**Calculated mean nearest-neighbour distance and transverse speed of sound for a set of crystals that contain tin**

The following table summarizes calculated mean nearest-neighbour distance and transverse speed of sound for 6 crystals that contain tin. The calculations employed PBE as implemented in GPAW 26.7.0.

| crystal | structure | mean nearest-neighbour distance (Å) | transverse speed of sound (km/s) |
|---|---|---|---|
| CsRbSn2Br6 | P4/mmm | 3.177 | 1.478 |
| Tl2SnAs2S6 | P-3 | 2.481 | 1.556 |
| GeSn | Pmma | 2.633 | 2.216 |
| Zr3TiNi4Sn4 | P-43m | 2.626 | 3.089 |
| ZrTi3Ni4Sn4 | P-43m | 2.585 | 3.095 |
| Mg4SiSn | P4/mmm | 2.820 | 3.377 |

For the crystals listed, the transverse speed of sound shows no evident dependence on the mean nearest-neighbour distance.